Crystals of space group Pmmn: product of resistivity and mean free path, lattice parameter c and lattice parameter b

We start from a table of 7 crystals of space group Pmmn. For each one it gives the product of resistivity and mean free path, lattice parameter c and lattice parameter b, as calculated with r2SCAN in the unnamed code.

```
crystal  resistivity × mean free path (×10⁻¹⁶ Ω m²)   c (Å)   b (Å)
OsC2                                         14.231  5.8403  4.1360
AlAg                                         13.635  5.5048  3.9126
CuPt                                          8.282  5.3020  3.7905
CuRh                                          6.582  5.2200  3.6839
CuIr                                          7.676  5.2110  3.7600
AlCu                                         12.236  5.1302  3.6126
OsB2                                         15.736  4.0734  4.6853
```

On the whole, a larger lattice parameter b goes with a larger product of resistivity and mean free path in this table. Check CuIr and AlCu for yourself. CuIr has the larger lattice parameter b (3.7600 Å, against 3.6126 Å for AlCu), yet its product of resistivity and mean free path (7.676 ×10⁻¹⁶ Ω m²) is smaller than that of AlCu (12.236 ×10⁻¹⁶ Ω m²). Averaged over the 4 crystals that contain copper, the product of resistivity and mean free path is 8.694 ×10⁻¹⁶ Ω m², against 14.534 ×10⁻¹⁶ Ω m² for the remaining crystals. The product of resistivity and mean free path ranges from 6.582 ×10⁻¹⁶ Ω m² for CuRh up to 15.736 ×10⁻¹⁶ Ω m² for OsB2.